For 8 films that contain iodine, the electron affinity, minimum direct gap and ionisation energy given below were calculated with HSE06 using VASP. Before these calculations, the structures had been relaxed using PBE.

```
crystal	crystal structure	film	electron affinity (eV)	minimum direct gap (eV)	ionisation energy (eV)
Cu2HgI4(101)	I-42m	16.7 Å	4.25	1.916	6.17
ScSnSe2I(100)	I-4m2	9.0 Å	4.08	2.079	6.16
BiSeI(010)	Pnma	8.4 Å	3.68	2.685	6.32
Mg2AsI(11-20)	R3m	8.8 Å	3.53	2.084	5.54
Hg2As3I(001)	C2/c	4.2 Å	3.53	2.163	5.51
CuI(10-10)	wurtzite	14.9 Å	2.88	2.783	5.66
Cu3I2Br(100)	Imm2	8.5 Å	2.84	2.950	5.79
CsRbICl(11-20)	R3m	5.1 Å	1.37	4.665	6.04
```

The minimum direct gap ranges from 1.916 eV for Cu2HgI4(101) to 4.665 eV for CsRbICl(11-20). Where the minimum direct gap is larger, the electron affinity is usually smaller. One departure from the trend concerns BiSeI(010) and Mg2AsI(11-20). The minimum direct gap is 2.685 eV for BiSeI(010) and 2.084 eV for Mg2AsI(11-20), while the electron affinity is 3.68 eV and 3.53 eV respectively, so the electron affinity of BiSeI(010) is larger.